The values below were calculated, not measured. They cover change in volume per atom and distance to the site's neighbours for 11 point defects in crystals that contain arsenic and were obtained with PBE in GPAW.

| crystal | crystal structure | defect | change in volume (%) | mean distance to neighbours (Å) |
|---|---|---|---|---|
| Ga3SbAs2 | P3m1 | 8.33% Pb | 3.636 | 2.81 |
| BeGeAs2 | R3m | Bi-doped, cell of 28 atoms | 2.878 | 2.76 |
| Al4Ga3As7 | R3m | Sn-doped, cell of 42 atoms | 1.924 | 2.67 |
| CaGa2As2 | R-3m | Cd-doped, cell of 35 atoms | 0.826 | 2.66 |
| InAs | zinc blende | 25% Ge | 0.490 | 2.65 |
| AlGa5As6 | P3m1 | Ge-doped, cell of 36 atoms | 0.953 | 2.53 |
| Al3Ga3SbAs5 | P3m1 | 16.7% Si | -0.175 | 2.45 |
| Al3Ga4As7 | Cm | Si-doped, cell of 28 atoms | 0.512 | 2.45 |
| GaAs | I-4m2 | 3.7% Si, −2% biaxial strain in the (001) plane | 0.308 | 2.42 |
| Al2BAs3 | P3m1 | Ge-doped, cell of 24 atoms | -0.114 | 2.06 |
| Al8As5P3 | Cm | C-doped, cell of 32 atoms | -4.114 | 2.03 |

At the top of the range in distance to the site's neighbours stood Ga3SbAs2 with 8.33% Pb with 2.81 Å, and at the bottom C-doped Al8As5P3 with 2.03 Å. A tendency showed between change in volume per atom and distance to the site's neighbours: the two mostly rose together. Against this tendency, GaAs with 3.7% Si had a larger change in volume per atom than Al3Ga3SbAs5 with 16.7% Si (0.308 % and -0.175 %) but a smaller distance to the site's neighbours (2.42 Å and 2.45 Å). A mean distance to the site's neighbours of 2.37 Å was found for the 6 crystals that contain aluminium, and of 2.66 Å for the others.